This table covers 8 films that contain cobalt. It shows the surface energy and mean nearest-neighbour distance of each. The values were computed with MACE-MPA-0, using MACE.

| crystal | crystal structure | film | surface energy (J/m²) | mean nearest-neighbour distance (Å) |
|---|---|---|---|---|
| CoPtSeO(11-20) | R3m | 7.9 Å | 0.168 | 2.086 |
| CoNiTe4(10-10) | P-3m1 | 6.6 Å | 0.384 | 2.515 |
| CoGe2(10-10) | CdI2 type | 13.1 Å | 0.402 | 2.349 |
| CoSn2(101) | I4/mcm | 4.2 Å | 0.799 | 2.612 |
| CoCuSn2(11-20) | P-3m1 | 7.9 Å | 1.004 | 2.542 |
| VCo2Sn(110) | Heusler | 4.3 Å | 1.288 | 2.389 |
| CoCu3(001) | C2/c | 5.3 Å | 1.601 | 2.449 |
| Co4NiPt2(100) | C2/m | 12.7 Å | 2.144 | 2.476 |

Co4NiPt2(100) has the highest surface energy in the table, at 2.144 J/m². CoPtSeO(11-20) has the lowest, at 0.168 J/m². In this table, the surface energy and the mean nearest-neighbour distance show no clear relation.